### Lattice parameter a and density for a set of crystals of the CsCl type

Below are the lattice parameter a and density for 13 crystals of the CsCl type, calculated with PBEsol+D4 as implemented in VASP. The mean atomic mass in the table is not a calculated result but follows directly from the formula.

| crystal | a (Å) | mean atomic mass (u) | density (g/cm³) |
|---|---|---|---|
| TaTe | 3.36 | 154 | 13.48 |
| PbSe | 3.67 | 143 | 9.60 |
| PbTe | 3.88 | 167 | 9.55 |
| PbS | 3.55 | 120 | 8.92 |
| ZnCu | 2.89 | 64 | 8.85 |
| AlRh | 2.95 | 65 | 8.37 |
| AlRu | 2.96 | 64 | 8.18 |
| SnTe | 3.75 | 123 | 7.75 |
| YCu | 3.40 | 76 | 6.43 |
| AlNi | 2.84 | 43 | 6.18 |
| AlFe | 2.83 | 41 | 6.06 |
| SiO | 2.76 | 22 | 3.48 |
| SiF | 2.97 | 24 | 3.00 |

There is a general tendency for the density to be higher where the mean atomic mass is higher, with some exceptions. This does not hold for SnTe and ZnCu: the mean atomic mass of SnTe is higher (123 u compared with 64 u), but its density is lower, 7.75 g/cm³ against 8.85 g/cm³. Compared with ZnCu, the crystal SnTe has heavier atoms, yet it is less dense. This comes down to volume: SnTe has 26.4 Å³ per atom and ZnCu has 12.1 Å³, and because density is mean atomic mass divided by volume per atom, the larger volume more than makes up for the heavier atoms.